## Table of mean nearest-neighbour distance and density of states near the Fermi level for crystals that contain cobalt

Each row of the table is one of 6 crystals that contain cobalt. The columns give mean nearest-neighbour distance and density of states near the Fermi level, calculated with HSE06 and the program VASP 6.6.1.

```json
[
  {"crystal": "CoPtSi (half-Heusler)", "mean nearest-neighbour distance (Å)": 2.3572, "DOS within 0.2 eV of the Fermi level (states/eV per atom)": 0.3},
  {"crystal": "CoSi (CsCl type)", "mean nearest-neighbour distance (Å)": 2.3925, "DOS within 0.2 eV of the Fermi level (states/eV per atom)": 0.1},
  {"crystal": "Co2RuMo (P4/mmm)", "mean nearest-neighbour distance (Å)": 2.5486, "DOS within 0.2 eV of the Fermi level (states/eV per atom)": 0.3},
  {"crystal": "Al2Co (antifluorite)", "mean nearest-neighbour distance (Å)": 2.4194, "DOS within 0.2 eV of the Fermi level (states/eV per atom)": 0.5},
  {"crystal": "NbCo2Ru (P4/mmm)", "mean nearest-neighbour distance (Å)": 2.5903, "DOS within 0.2 eV of the Fermi level (states/eV per atom)": 0.5},
  {"crystal": "TaCo2Ru (P4/mmm)", "mean nearest-neighbour distance (Å)": 2.5976, "DOS within 0.2 eV of the Fermi level (states/eV per atom)": 0.5}
]
```

Compare any two crystals in the table. In most cases, the one with the larger mean nearest-neighbour distance also has the higher density of states near the Fermi level. An example against the trend is CoSi compared with CoPtSi. With 2.3925 Å against 2.3572 Å, CoSi has the larger mean nearest-neighbour distance. Its density of states near the Fermi level, however, is lower: 0.1 states/eV per atom against 0.3 states/eV per atom. The largest mean nearest-neighbour distance in the table belongs to TaCo2Ru, at 2.5976 Å. The smallest belongs to CoPtSi, at 2.3572 Å.